The table below lists the ionisation energy, electron affinity and minimum direct gap of 8 sheets that contain chlorine, all calculated with PBE+D3(BJ) in VASP 6.6.1.

\begin{tabular}{lrrrr}
\hline
crystal & form & ionisation energy (eV) & electron affinity (eV) & minimum direct gap (eV) \\
\hline
Al2PCl & 2 layers & 6.0 & 5.4 & 1.81 \\
Re3Se4Cl & single layer & 6.3 & 5.2 & 1.32 \\
CuTe2Cl & 2 layers & 5.0 & 4.4 & 0.70 \\
BiSbCl6 & single layer & 7.2 & 4.3 & 2.93 \\
CdCl2 & turned 180°, Cl over Cd & 8.0 & 4.2 & 3.75 \\
AlGaCl6 & 2 layers & 7.8 & 4.0 & 3.93 \\
LuYCl6 & 2 layers & 8.3 & 3.3 & 4.94 \\
BeCl2 & 4 layers & 7.6 & 1.7 & 6.25 \\
\hline
\end{tabular}

The largest electron affinity in the table belongs to Al2PCl (5.4 eV), the smallest to BeCl2 (1.7 eV). Crystals with a larger electron affinity tend to have a smaller minimum direct gap, though the rule is not without exceptions. Compare Al2PCl with CuTe2Cl. The electron affinity is 5.4 eV for Al2PCl and 4.4 eV for CuTe2Cl, so that of Al2PCl is larger. Even so, the minimum direct gap of Al2PCl, 1.81 eV, is larger than that of CuTe2Cl, 0.70 eV.